# Crystals of four elements and their volume per atom and maximum zone-centre phonon frequency without LO shift

We calculate the volume per atom and maximum zone-centre phonon frequency without LO shift of 15 crystals of four elements with PBEsol+D3 in SIESTA, and the following table reports the results.

```
crystal	structure	volume per atom (Å³)	max. phonon at Γ, no LO shift (cm⁻¹)
SiBPN4	R3	11.903	1384.68
AlGaCu2O4	P-3m1	10.353	788.77
Sr2Sb2S3O2	C2/m	20.863	611.52
AlGa3Sb2P2	Amm2	24.205	416.56
AlInBiP	P3m1	28.361	409.59
AlGa3Bi2P2	Amm2	25.431	402.17
MgZn3Se2S2	P3m1	21.131	386.28
RbMg2AsSe	I-4m2	31.610	324.96
MgGaInSe4	R3m	25.210	322.38
Cd5TeSe2S2	I-4m2	26.728	298.29
CdHgSeS	P3m1	25.571	283.42
Zn2HgTe2Se	I-4m2	28.135	212.87
GaSbTeSe2	R3m	24.684	204.50
InSbTeSe2	R3m	26.497	191.72
Cd2HgTe2Se	I-4m2	31.899	188.31
```

The table shows a general tendency for the volume per atom to drop as the maximum zone-centre phonon frequency without LO shift grows. Compare AlInBiP with GaSbTeSe2. The maximum zone-centre phonon frequency without LO shift of AlInBiP is higher (409.59 cm⁻¹ against 204.50 cm⁻¹), while its volume per atom is larger (28.361 Å³ against 24.684 Å³). Another exception involves RbMg2AsSe and InSbTeSe2. Although RbMg2AsSe has the higher maximum zone-centre phonon frequency without LO shift of the two, 324.96 cm⁻¹ compared with 191.72 cm⁻¹, its volume per atom (31.610 Å³) is larger than that of InSbTeSe2 (26.497 Å³). A mean volume per atom of 26.829 Å³ characterizes the 9 crystals that contain selenium, compared with 20.186 Å³ for the others.